# Sheets that contain aluminium: mean nearest-neighbour distance and band gap

Here we compare mean nearest-neighbour distance and band gap for 9 sheets that contain aluminium. The values come from calculations with r2SCAN, run in VASP.

```
crystal,mean nearest-neighbour distance (Å),band gap (eV)
Al2InSe2S,2.414,2.223
Al3In3Se4S2,2.439,2.435
AlGa2In3Se3S3,2.484,2.373
Al2GaIn3Se6,2.500,2.329
Al3In3Te2Se4,2.534,1.956
Al4In2Te3Se3,2.547,2.083
AlInTeSe,2.568,1.759
Al2In4Te3Se3,2.612,2.012
AlIn5Te3Se3,2.662,1.847
```

At the top of the range is Al3In3Se4S2, with the largest band gap: 2.435 eV. At the bottom is AlInTeSe, with 1.759 eV. There is a tendency here. Crystals with a larger mean nearest-neighbour distance mostly show a smaller band gap. One exception is AlGa2In3Se3S3 compared with Al2InSe2S. The mean nearest-neighbour distance of AlGa2In3Se3S3 is larger (2.484 Å against 2.414 Å). Its band gap, 2.373 eV, is still larger than the 2.223 eV of Al2InSe2S.